## Mean nearest-neighbour distance and work function of films that contain silver

The mean nearest-neighbour distance and work function given here for 14 films that contain silver are calculated values (LDA, SIESTA).

<table>
<tr><th>crystal</th><th>crystal structure</th><th>film</th><th>mean nearest-neighbour distance (Å)</th><th>work function (eV)</th></tr>
<tr><td>ZrAg(001)</td><td>P4/nmm</td><td>19.6 Å</td><td>2.85</td><td>3.279</td></tr>
<tr><td>Mg3Ag3Au2(0001)</td><td>–</td><td>10 Å, Mg at the surface</td><td>2.81</td><td>3.990</td></tr>
<tr><td>InAgAu(11-20)</td><td>R3m</td><td>6.2 Å</td><td>2.76</td><td>4.451</td></tr>
<tr><td>Cu3Ag3Sb2(100)</td><td>–</td><td>9 Å, Ag at the surface</td><td>2.65</td><td>4.619</td></tr>
<tr><td>Cu3Ag2Au3Sb4(10-10)</td><td>–</td><td>11 Å, Ag at the surface</td><td>2.63</td><td>4.891</td></tr>
<tr><td>Cu3Ag3Au2(0001)</td><td>–</td><td>10 Å, Cu at the surface</td><td>2.62</td><td>4.966</td></tr>
<tr><td>CoAg(001)</td><td>–</td><td>8 Å, Co at the surface</td><td>2.59</td><td>4.332</td></tr>
<tr><td>Li2AgPt3(11-20)</td><td>–</td><td>8 Å, Ag at the surface</td><td>2.56</td><td>4.783</td></tr>
<tr><td>InCu2Ag(001)</td><td>–</td><td>9 Å, In at the surface</td><td>2.55</td><td>4.373</td></tr>
<tr><td>Cu2AgIr(001)</td><td>–</td><td>9 Å, Ir at the surface</td><td>2.53</td><td>5.374</td></tr>
<tr><td>CuAg(001)</td><td>–</td><td>9 Å, Ag at the surface</td><td>2.53</td><td>4.640</td></tr>
<tr><td>InNiAg(100)</td><td>I4mm</td><td>9.4 Å</td><td>2.53</td><td>4.403</td></tr>
<tr><td>LiAg2(110)</td><td>–</td><td>7 Å, Ag at the surface</td><td>2.52</td><td>4.222</td></tr>
<tr><td>BaNiAgP2(100)</td><td>I-4m2</td><td>4.1 Å</td><td>2.40</td><td>4.465</td></tr>
</table>

Among the listed crystals, the mean nearest-neighbour distance is largest for ZrAg(001) (2.85 Å) and smallest for BaNiAgP2(100) (2.40 Å). Sorting the crystals by mean nearest-neighbour distance does not produce any clear ordering in work function. Although the mean nearest-neighbour distance of Cu2AgIr(001) (2.53 Å) is close to that of LiAg2(110) (2.52 Å), their work function differs markedly: 5.374 eV against 4.222 eV.